# The work function and density of states near the Fermi level of films with (0001) faces

For 13 films with (0001) faces, the work function and density of states near the Fermi level come from calculations with LDA in SIESTA. The table collects them. Before these calculations, the structures had been relaxed with PBEsol.

```
crystal         crystal structure                     film  work function (eV)  DOS within 0.2 eV of the Fermi level (states/eV per atom)
NiPt2(0001)                     –  13 Å, Pt at the surface                5.87                                                       1.65
Co(0001)                        –  10 Å, Co at the surface                5.17                                                       1.00
Ru3W(0001)               P6_3/mmc                    6.5 Å                4.92                                                       1.07
CoRu(0001)                      –   9 Å, Co at the surface                4.70                                                       1.37
Mn3Sn(0001)              P6_3/mmc                    4.2 Å                4.63                                                       1.62
VSi2(0001)                 P6_222                    4.2 Å                4.35                                                       0.77
NbGe2(0001)                P6_222                   11.3 Å                4.32                                                       0.77
TaSi2(0001)                P6_222                    6.6 Å                4.29                                                       0.81
Pt2Bi3Sb(0001)                R-3                   11.9 Å                4.25                                                       0.61
MgAl2(0001)             CdI2 type                    7.2 Å                4.04                                                       0.60
TiW2(0001)              CdI2 type                   13.7 Å                3.80                                                       0.97
Ti2O3(0001)                  R-3c                    9.3 Å                2.72                                                       1.02
Li3Ga2(0001)                 R-3m                    4.6 Å                2.37                                                       0.51
```

The density of states near the Fermi level and the work function tend to rise together. A higher density of states near the Fermi level usually comes with a larger work function. Compare Ti2O3(0001) with VSi2(0001). The density of states near the Fermi level is 1.02 states/eV per atom for Ti2O3(0001) and 0.77 states/eV per atom for VSi2(0001). The work function is 2.72 eV for Ti2O3(0001) and 4.35 eV for VSi2(0001), so it is smaller for the crystal with the higher density of states near the Fermi level. Mn3Sn(0001) and Co(0001) also break the trend. Mn3Sn(0001) has the higher density of states near the Fermi level (1.62 states/eV per atom against 1.00 states/eV per atom), but its work function is smaller (4.63 eV against 5.17 eV). At the top of the range in density of states near the Fermi level is NiPt2(0001), with 1.65 states/eV per atom. At the bottom is Li3Ga2(0001), with 0.51 states/eV per atom.